For each of 9 point defects in crystals that contain indium, the gap between filled and empty levels, maximum shift of a host atom and defect formation energy were calculated with PBE+D3(BJ) using the unnamed code and are given in the table below.

```
crystal      crystal structure                                                                       defect  gap between filled and empty levels (eV)  max. shift of a host atom (Å)  defect formation energy (eV)
In6Se5S                     Cm                                   In vacancy (site 2 of 6), cell of 35 atoms                                       0.0                            1.4                           2.4
In8TeSe6S                   Cm                                            Te interstitial, cell of 33 atoms                                       0.2                            1.2                           1.3
InSe                  P6_3/mmc  Se interstitial, −4.5% biaxial strain in the (0001) plane, cell of 33 atoms                                       1.0                            1.0                           1.2
Ga3InS4                   P3m1                                             O interstitial, cell of 33 atoms                                       1.3                            0.5                          -2.2
Ga3InSe4                  P3m1                                            In interstitial, cell of 33 atoms                                       0.0                            0.4                           2.0
GaIn3Se4                  P3m1                                             O interstitial, cell of 33 atoms                                       0.5                            0.4                          -0.6
In4TeSeS2                 P3m1  Cu interstitial, −1.5% biaxial strain in the (0001) plane, cell of 33 atoms                                       0.0                            0.3                           1.3
Ga3InTe2Se2               P3m1                                            Ga interstitial, cell of 33 atoms                                       0.0                            0.3                           1.2
In2TeSe                     Cm                            Te-on-Se antisite (site 4 of 4), cell of 32 atoms                                       0.4                            0.1                           0.4
```

Crystals with a larger gap between filled and empty levels mostly have a lower defect formation energy. The Te interstitial in In8TeSe6S departs from the tendency relative to the Ga interstitial in Ga3InTe2Se2: a larger gap between filled and empty levels (0.2 eV against 0.0 eV) with a higher defect formation energy (1.3 eV against 1.2 eV).